Density, elastic constant C11 and Young's modulus of crystals with the rock-salt structure from calculation

The table below gives the density, elastic constant C11 and Young's modulus for 9 crystals with the rock-salt structure. All values were obtained from rev-vdW-DF2 calculations carried out in CP2K 2026.2.

| crystal | density (g/cm³) | C11 (GPa) | Young's modulus (GPa) |
|---|---|---|---|
| CsF | 4.56 | 51.6 | 31 |
| RbF | 3.81 | 63.5 | 38 |
| YN | 5.82 | 333.4 | 299 |
| GaN | 7.11 | 323.5 | 351 |
| KF | 2.53 | 74.0 | 47 |
| NaF | 2.78 | 102.5 | 77 |
| YAs | 5.54 | 192.2 | 132 |
| SrTe | 4.78 | 84.0 | 54 |
| BaTe | 5.05 | 75.7 | 44 |

In general, the elastic constant C11 increases with the density, so that a higher density mostly goes along with a higher elastic constant C11. This trend is not without exceptions. CsF has a higher density than KF (4.56 g/cm³ against 2.53 g/cm³), yet its elastic constant C11 is lower (51.6 GPa against 74.0 GPa). With a density of 7.11 g/cm³, GaN stands at the upper end of the range, while KF, at 2.53 g/cm³, marks the lower end. For the 4 crystals that contain fluorine, we obtain a mean density of 3.42 g/cm³, while the rest average 5.66 g/cm³.